**The band gaps of crystals of space group Pmc2_1**

We computed the band gaps of 6 crystals of space group Pmc2_1 at the WC level in GPAW 26.7.0, and the table gathers the values. The geometries used throughout were relaxed beforehand with r2SCAN, a different method from the one used for the properties. Unlike the calculated values, the mean atomic mass comes from the formula rather than from the calculations.

```
crystal  band gap (eV)  mean atomic mass (u)
PdPtSi2           0.00                 89.42
Ni2SiGe           0.00                 54.53
TaSbO5            0.33                 54.67
Cd2SeS            0.67                 83.96
TaNbO5            2.72                 50.55
TiSiO4            3.74                 23.32
```

On the whole, the band gap falls as the mean atomic mass rises. Cd2SeS and Ni2SiGe run against this pattern. Cd2SeS has the higher mean atomic mass (83.96 u vs. 54.53 u), and still its band gap, 0.67 eV, is larger than the 0.00 eV found for Ni2SiGe. Of the crystals listed, 3 contain oxygen. Their band gap averages 2.26 eV, against 0.22 eV for the remaining ones.